# Crystals that contain lithium: calculated formation energy and net spin moment per atom

Using GPAW, we computed the formation energy and net spin moment per atom of 7 crystals that contain lithium at the PBEsol level. The results are listed in the table. The column for the mean atomic mass contains values derived from the chemical formulae, not from the calculations.

| crystal | formation energy (eV/atom) | net moment per atom (μB) | mean atomic mass (u) |
|---|---|---|---|
| LiCrS2 (C2/m) | -1.04 | 0.0 | 30.76 |
| LiVS2 (C2/m) | -1.17 | 0.0 | 30.50 |
| Li11Co2 (I-43m) | 0.25 | 0.1 | 14.94 |
| Li2CoSe2 (P-4m2) | -0.63 | 0.5 | 46.15 |
| Li2MnSnS4 (Pc) | -0.82 | 0.6 | 39.47 |
| LiFePt2 (P4/mmm) | -0.28 | 1.0 | 113.24 |
| LiMn4AlSe8 (F-43m) | -0.51 | 1.0 | 63.25 |

Averaged over the 3 crystals that contain sulfur, the net spin moment per atom is 0.2 μB, against 0.7 μB for the others. The net spin moment per atom and the mean atomic mass are positively correlated: where the net spin moment per atom is larger, the mean atomic mass is usually higher too. This trend is not without exceptions. Li11Co2 has a larger net spin moment per atom than LiCrS2 (0.1 μB against 0.0 μB), yet its mean atomic mass is lower (14.94 u against 30.76 u).